Here we look at 10 crystals of space group Imm2 that contain silicon. The table shows their minimum optical phonon frequency, formation energy, density and maximum zone-centre phonon frequency without LO shift. We calculated these values with PET-OMat-S, using UPET.

\begin{tabular}{lrrrr}
\hline
crystal & min. optical phonon at Γ (cm⁻¹) & formation energy (eV/atom) & density (g/cm³) & max. phonon at Γ, no LO shift (cm⁻¹) \\
\hline
CoNiIrSi6 & 105 & -0.4423 & 6.36 & 394 \\
CoPtRuSi6 & 83 & -0.4185 & 6.65 & 430 \\
CoNiRuSi6 & 116 & -0.3777 & 5.17 & 363 \\
CoPdRuSi6 & 89 & -0.3579 & 5.54 & 419 \\
LiYAlSi2 & 101 & -0.3468 & 3.10 & 382 \\
Ta2V2Si7Ge & 121 & -0.3322 & 7.16 & 347 \\
Hf2CoNi2Si4 & 40 & -0.3191 & 7.68 & 413 \\
W3MoSi7Ge & 146 & -0.3081 & 9.15 & 416 \\
Si2Ge3SnN8 & 174 & -0.2693 & 5.89 & 906 \\
SiGe9 & 66 & 0.0063 & 4.81 & 371 \\
\hline
\end{tabular}

We looked for a connection between the maximum zone-centre phonon frequency without LO shift and the density. In this table, none is clearly visible. A similar maximum zone-centre phonon frequency without LO shift does not mean a similar density. CoPdRuSi6 has 419 cm⁻¹ and W3MoSi7Ge has 416 cm⁻¹. Yet their density values are 5.54 g/cm³ and 9.15 g/cm³.